### The minimum direct gap, electron affinity and ionisation energy of single layers

This table gathers the minimum direct gap, electron affinity and ionisation energy of 15 single layers, all computed at the LDA level with GPAW with local orbitals. Before these calculations, the structures were relaxed with a different method, rev-vdW-DF2.

```json
[
  {"crystal": "WS2", "minimum direct gap (eV)": 1.9, "electron affinity (eV)": 4.020, "ionisation energy (eV)": 5.951},
  {"crystal": "CdSiCl6", "minimum direct gap (eV)": 3.6, "electron affinity (eV)": 3.841, "ionisation energy (eV)": 7.483},
  {"crystal": "SnPbBr4", "minimum direct gap (eV)": 2.5, "electron affinity (eV)": 4.293, "ionisation energy (eV)": 6.470},
  {"crystal": "BiIO", "minimum direct gap (eV)": 1.8, "electron affinity (eV)": 5.009, "ionisation energy (eV)": 6.383},
  {"crystal": "Sc2Ge2Se5", "minimum direct gap (eV)": 1.0, "electron affinity (eV)": 5.208, "ionisation energy (eV)": 6.131},
  {"crystal": "MoTe2", "minimum direct gap (eV)": 1.1, "electron affinity (eV)": 4.004, "ionisation energy (eV)": 5.067},
  {"crystal": "B3P2N", "minimum direct gap (eV)": 0.8, "electron affinity (eV)": 3.695, "ionisation energy (eV)": 4.516},
  {"crystal": "BSb", "minimum direct gap (eV)": 0.4, "electron affinity (eV)": 4.271, "ionisation energy (eV)": 4.653},
  {"crystal": "Sc2Ge2S5", "minimum direct gap (eV)": 1.0, "electron affinity (eV)": 5.332, "ionisation energy (eV)": 6.350},
  {"crystal": "GeI2", "minimum direct gap (eV)": 2.5, "electron affinity (eV)": 3.730, "ionisation energy (eV)": 5.849},
  {"crystal": "BP", "minimum direct gap (eV)": 0.9, "electron affinity (eV)": 4.342, "ionisation energy (eV)": 5.231},
  {"crystal": "PbSe", "minimum direct gap (eV)": 1.2, "electron affinity (eV)": 3.495, "ionisation energy (eV)": 4.681},
  {"crystal": "GaTe", "minimum direct gap (eV)": 1.7, "electron affinity (eV)": 3.843, "ionisation energy (eV)": 5.251},
  {"crystal": "MgCl2", "minimum direct gap (eV)": 6.1, "electron affinity (eV)": 2.658, "ionisation energy (eV)": 8.722},
  {"crystal": "SnSe", "minimum direct gap (eV)": 0.9, "electron affinity (eV)": 3.681, "ionisation energy (eV)": 4.583}
]
```

The spread in minimum direct gap is bounded by BSb, at 0.4 eV, and MgCl2, at 6.1 eV. There is a general tendency for the ionisation energy to be higher where the minimum direct gap is larger. The trend fails for GaTe against Sc2Ge2S5: GaTe leads in minimum direct gap (1.7 eV against 1.0 eV), but its ionisation energy is lower (5.251 eV against 6.350 eV). Averaged over the 3 crystals that contain boron, the minimum direct gap is 0.7 eV. For the remainder, the average is 2.1 eV.